## Computed ionisation energy, minimum direct gap and electron affinity for a set of films with (110) faces

The 6 films with (110) faces considered here were each calculated with PBEsol+D3, using GPAW, and their ionisation energy, minimum direct gap and electron affinity are collected in the table. The calculations were performed on structures that had been relaxed with r2SCAN beforehand.

| crystal | crystal structure | film | ionisation energy (eV) | minimum direct gap (eV) | electron affinity (eV) |
|---|---|---|---|---|---|
| Li2SiO3(110) | Cmc2_1 | 14.0 Å | 5.696 | 4.4 | 1.333 |
| CaC2(110) | I4/mmm | 10.8 Å | 4.955 | 1.7 | 3.568 |
| GaAgSe2(110) | I-42d | 8.4 Å | 5.709 | 1.5 | 4.309 |
| AlSb(110) | zinc blende | 13.2 Å | 4.879 | 1.2 | 4.181 |
| TlBi(110) | zinc blende | 4.8 Å | 4.135 | 0.8 | 3.673 |
| AlP(110) | zinc blende | 5.8 Å | 5.456 | 0.5 | 5.079 |

The largest minimum direct gap in the table belongs to Li2SiO3(110), with 4.4 eV. At the other end of the range lies AlP(110), with 0.5 eV. In the majority of cases, the crystals of larger minimum direct gap are those of smaller electron affinity. One departure from the trend concerns GaAgSe2(110) and TlBi(110). With 1.5 eV against 0.8 eV, GaAgSe2(110) has the larger minimum direct gap, but its electron affinity (4.309 eV) is larger than that of TlBi(110) (3.673 eV).